**How films with (11-20) faces that contain oxygen compare in band gap and mean nearest-neighbour distance**

The table below lists the band gap and mean nearest-neighbour distance of 13 films with (11-20) faces that contain oxygen, all calculated with PBE in the unnamed code.

| crystal | crystal structure | film | band gap (eV) | mean nearest-neighbour distance (Å) |
|---|---|---|---|---|
| BaSrO2(11-20) | – | 8 Å, Ba at the surface | 1.718 | 2.4038 |
| In2CO(11-20) | R3m | 5.5 Å | 0.000 | 2.1401 |
| RuBiO3(11-20) | R3c | 8.7 Å | 0.000 | 2.0567 |
| FeCuSeO(11-20) | P3m1 | 7.0 Å | 0.000 | 2.0392 |
| MgSnO3(11-20) | R-3 | 10.7 Å | 1.307 | 2.0320 |
| NaFeO2(11-20) | R-3m | 7.6 Å | 0.000 | 1.9939 |
| MgO(11-20) | wurtzite | 8.3 Å | 3.004 | 1.9463 |
| MgAlInO4(11-20) | R3m | 8.3 Å | 1.793 | 1.9271 |
| InCuO2(11-20) | R-3m | 6.7 Å | 0.295 | 1.9140 |
| ScAlMgO4(11-20) | R3m | 6.5 Å | 3.637 | 1.8982 |
| Ga2O3(11-20) | R-3 | 5.1 Å | 2.113 | 1.8551 |
| AlGaO3(11-20) | R-3 | 4.9 Å | 2.010 | 1.8452 |
| MgBe3O4(11-20) | P3m1 | 4.3 Å | 3.708 | 1.6234 |

In most rows, mean nearest-neighbour distance and band gap pull in opposite directions: a larger mean nearest-neighbour distance usually comes with a smaller band gap. One pair that goes against it is BaSrO2(11-20) and NaFeO2(11-20). Although BaSrO2(11-20) has the larger mean nearest-neighbour distance, 2.4038 Å compared with 1.9939 Å, its band gap of 1.718 eV is larger than the 0.000 eV of NaFeO2(11-20). Averaged over the 5 crystals that contain magnesium, the band gap comes to 2.690 eV. For the others it is 0.767 eV.